This table gives calculated values of the density and volume per atom for 16 crystals that contain molybdenum, obtained with SevenNet-l3i5 in SevenNet.

| crystal | density (g/cm³) | volume per atom (Å³) |
|---|---|---|
| BaMoS3 (P6_3/mmc) | 4.77 | 22.9 |
| Mo2As3 (C2/m) | 7.82 | 17.7 |
| Al8NiCuMo2 (P4/mmm) | 4.19 | 17.5 |
| TiNbMo (I4mm) | 7.87 | 16.7 |
| Ta2OsMo (Heusler) | 16.33 | 16.5 |
| MoAs (WC type) | 8.63 | 16.4 |
| W7Mo (C2/m) | 17.74 | 16.2 |
| WMo2 (Fmmm) | 12.99 | 16.0 |
| IrMo (WC type) | 15.87 | 15.1 |
| ZrMoSiC (R3m) | 6.52 | 14.5 |
| AlFe2Mo (Heusler) | 7.77 | 12.5 |
| ZrMoN2 (Pnnm) | 7.88 | 11.3 |
| TiMoN2 (P-6m2) | 6.99 | 10.2 |
| Cr3Mo4N7 (C2/m) | 7.96 | 9.5 |
| Ti4V2MoN7 (R3m) | 6.10 | 9.5 |
| CrMoN2 (Cm) | 7.85 | 9.3 |

Here the volume per atom and the density do not vary together in any recognizable way. In formula form: density in g/cm³ = 1.6605 × (mean atomic mass in u) / (volume per atom in Å³). Similar volumes per atom do not imply similar densities. TiNbMo has a volume per atom of 16.7 Å³ and Ta2OsMo one of 16.5 Å³, yet their densities are 7.87 g/cm³ and 16.33 g/cm³.